### Table of minimum optical phonon frequency and effective electron mass for crystals of four elements

Listed below are 10 crystals of four elements with their minimum optical phonon frequency and effective electron mass. These are calculated values, obtained with PBE in the unnamed plane-wave code.

```
crystal,min. optical phonon at Γ (cm⁻¹),electron mass (mₑ)
Ca3BAsO3 (P6_3/mmc),76.9,0.267
HfTiSi2O8 (Immm),74.1,0.798
Li3AgBrCl3 (I4mm),44.4,0.396
SrZrAg2Te4 (Cmm2),39.9,0.525
ScSbTeS2 (Imm2),-68.3,0.662
SrCaHf2O6 (Amm2),-79.8,0.830
CaZr2SnS6 (P4/mmm),-137.2,0.250
ScPb2SbO6 (Fm-3m),-137.9,0.306
KLiPdBr4 (Pmmm),-147.1,0.714
Ba2SbPO6 (Fm-3m),-153.5,0.377
```

There is no evident connection between the minimum optical phonon frequency and the effective electron mass among these crystals. The effective electron mass ranges from 0.250 mₑ for CaZr2SnS6 to 0.830 mₑ for SrCaHf2O6. Regarding the phonon frequencies listed in the table, please read any negative entry as an imaginary frequency. Such a mode means the structure, as given, is not stable. I should add that these calculations say nothing about whether every one of these crystals can be made. Some are known only on paper.